## Calculated elastic constant C13, Young's modulus, elastic constant C44 and minimum optical phonon frequency of crystals of space group P-6m2

Calculations with MACE-MPA-0 in MACE yield the elastic constant C13, Young's modulus, elastic constant C44 and minimum optical phonon frequency of 14 crystals of space group P-6m2, which the table collects.

| crystal | C13 (GPa) | Young's modulus (GPa) | C44 (GPa) | min. optical phonon at Γ (cm⁻¹) |
|---|---|---|---|---|
| Ca3BiAs2P | 12 | 30 | 12 | 54 |
| LuZrHf2 | 43 | 105 | 41 | 45 |
| MnAl9HgMo | 44 | 40 | 9 | -45 |
| Al2Ga2Fe7 | 48 | 132 | 32 | -88 |
| Mn4Bi3As | 49 | 70 | 42 | 53 |
| Ca3ZnO4 | 56 | 79 | 58 | 94 |
| Pd4Bi3Sb | 65 | 66 | 33 | 42 |
| ScAlGa2O6 | 83 | 153 | 79 | 77 |
| Zr3MoN4 | 137 | 310 | 111 | 70 |
| TiWSi2 | 147 | 105 | 98 | 92 |
| Ru7Si4 | 192 | 142 | 55 | 56 |
| CoRe6Mo | 226 | 262 | 68 | 79 |
| HfW4C5 | 248 | 495 | 144 | 69 |
| WMo7N8 | 249 | 541 | 195 | 58 |

The minimum optical phonon frequency ranges from -88 cm⁻¹ for Al2Ga2Fe7 to 94 cm⁻¹ for Ca3ZnO4. As a tendency, the minimum optical phonon frequency is higher in those crystals whose elastic constant C44 is higher. The tendency does not hold for WMo7N8 and Ca3ZnO4. Although WMo7N8 has a higher elastic constant C44 (195 GPa, compared with 58 GPa), its minimum optical phonon frequency is lower: 58 cm⁻¹ against 94 cm⁻¹. Averaged over the 3 crystals that contain aluminium, the minimum optical phonon frequency is -19 cm⁻¹. Over the remaining crystals it is 65 cm⁻¹. Negative entries in the table denote imaginary frequencies. Their presence shows that the structure is not stable in this form.